Below you'll find 11 silver-doped crystals with their change in volume per atom and density of states near the Fermi level. These are calculated values. The method was PBE, run in VASP 6.6.1.

```json
[
  {"crystal": "Ca2LiMg", "crystal structure": "Heusler", "defect": "Ag-doped, cell of 32 atoms", "change in volume (%)": -1.3, "DOS within 0.4 eV of the Fermi level (states/eV per atom)": 0.90},
  {"crystal": "Hf2Al3Pd", "crystal structure": "R-3m", "defect": "Ag-doped, cell of 24 atoms", "change in volume (%)": 0.7, "DOS within 0.4 eV of the Fermi level (states/eV per atom)": 0.78},
  {"crystal": "LiIn2Ru", "crystal structure": "Heusler", "defect": "Ag-doped, cell of 32 atoms", "change in volume (%)": -0.6, "DOS within 0.4 eV of the Fermi level (states/eV per atom)": 0.51},
  {"crystal": "TiAl4Cu", "crystal structure": "I-4m2", "defect": "Ag-doped, cell of 24 atoms", "change in volume (%)": 1.9, "DOS within 0.4 eV of the Fermi level (states/eV per atom)": 0.46},
  {"crystal": "NaLiPt4", "crystal structure": "F-43m", "defect": "Ag-doped, cell of 24 atoms", "change in volume (%)": -0.5, "DOS within 0.4 eV of the Fermi level (states/eV per atom)": 0.42},
  {"crystal": "LuInAu2", "crystal structure": "Heusler", "defect": "Ag-doped, cell of 32 atoms", "change in volume (%)": -0.5, "DOS within 0.4 eV of the Fermi level (states/eV per atom)": 0.40},
  {"crystal": "Al2Ir", "crystal structure": "P4/mmm", "defect": "Ag-doped, cell of 24 atoms", "change in volume (%)": 1.6, "DOS within 0.4 eV of the Fermi level (states/eV per atom)": 0.37},
  {"crystal": "Al2NiRu", "crystal structure": "P4/mmm", "defect": "Ag-doped, cell of 32 atoms", "change in volume (%)": 0.8, "DOS within 0.4 eV of the Fermi level (states/eV per atom)": 0.35},
  {"crystal": "NiSi", "crystal structure": "Pnma", "defect": "Ag-doped, cell of 32 atoms", "change in volume (%)": 2.5, "DOS within 0.4 eV of the Fermi level (states/eV per atom)": 0.31},
  {"crystal": "CoNi3Si8", "crystal structure": "Cmmm", "defect": "Ag-doped, cell of 24 atoms", "change in volume (%)": 4.6, "DOS within 0.4 eV of the Fermi level (states/eV per atom)": 0.28},
  {"crystal": "ZnAu", "crystal structure": "CsCl type", "defect": "Ag-doped, cell of 32 atoms", "change in volume (%)": 0.8, "DOS within 0.4 eV of the Fermi level (states/eV per atom)": 0.25}
]
```

Change in volume per atom and density of states near the Fermi level mostly move in opposite directions. Where the change in volume per atom is larger, the density of states near the Fermi level is usually lower. Ag-doped TiAl4Cu and Ag-doped Al2NiRu go against this. Ag-doped TiAl4Cu has the larger change in volume per atom, 1.9 % against 0.8 %. Yet its density of states near the Fermi level is higher, 0.46 states/eV per atom against 0.35 states/eV per atom. The density of states near the Fermi level ranges from 0.25 states/eV per atom for Ag-doped ZnAu to 0.90 states/eV per atom for Ag-doped Ca2LiMg.